The table lists the band gap and effective electron mass of 11 crystals of two elements, calculated with AM05 in Elk. We use crystal structures that PBEsol relaxed beforehand. Unlike the other columns, the mean atomic mass comes from the formula alone, not from the calculations.

```
crystal    structure  mean atomic mass (u)  band gap (eV)  electron mass (mₑ)
AlAs        wurtzite                  51.0           1.68                0.30
HfO2        fluorite                  70.2           3.76                0.80
NaCl       rock salt                  29.2           5.18                0.40
ZnS           P6_3mc                  48.7           2.24                0.18
NaH        rock salt                  12.0           3.66                0.47
AlAs     zinc blende                  51.0           1.42                0.31
KH         rock salt                  20.1           3.37                0.51
Si3Ge           P3m1                  39.2           0.33                0.28
SrSe       rock salt                  83.3           2.12                0.38
TlI        rock salt                 165.6           1.89                0.28
TlCl       rock salt                 119.9           2.22                0.33
```

The effective electron mass and the band gap tend to rise together: a larger effective electron mass usually comes with a larger band gap. Compare AlAs (zinc blende) with ZnS: the effective electron mass is 0.31 mₑ for AlAs (zinc blende) and 0.18 mₑ for ZnS, while the band gap is 1.42 eV and 2.24 eV. So the crystal with the larger effective electron mass here has the smaller band gap.